### Computed band gap and ionisation energy across films with (010) faces

Below are 7 films with (010) faces with their band gap and ionisation energy, each calculated in CP2K using PBE+D3(BJ).

```
crystal           crystal structure    film  band gap (eV)  ionisation energy (eV)
Al2GaN3(010)                   Imm2   9.4 Å            2.2                    5.68
Ga2SiGeO7(010)                   Cm  12.2 Å            2.0                    7.38
AlAgSeS(010)                     Cc  12.5 Å            1.8                    5.87
Ga2Se3(010)                      Cc   5.8 Å            1.4                    5.36
BiSb3Te4Se2(010)                 Cm   4.2 Å            1.2                    4.73
Al2GaAs2P(010)                 Imm2  18.0 Å            1.1                    5.32
SiGeC(010)                     Imm2   3.4 Å            0.2                    3.86
```

Crystals with a larger band gap tend to have a higher ionisation energy as well. Not every pair follows the rule. The band gap of Al2GaN3(010) is larger than that of Ga2SiGeO7(010), 2.2 eV against 2.0 eV, yet its ionisation energy, 5.68 eV, is lower than that of Ga2SiGeO7(010), 7.38 eV. At the top in band gap stands Al2GaN3(010) with 2.2 eV, at the bottom SiGeC(010) with 0.2 eV. Splitting the table gives a mean band gap of 1.7 eV for the 4 crystals that contain gallium and 1.1 eV for the rest.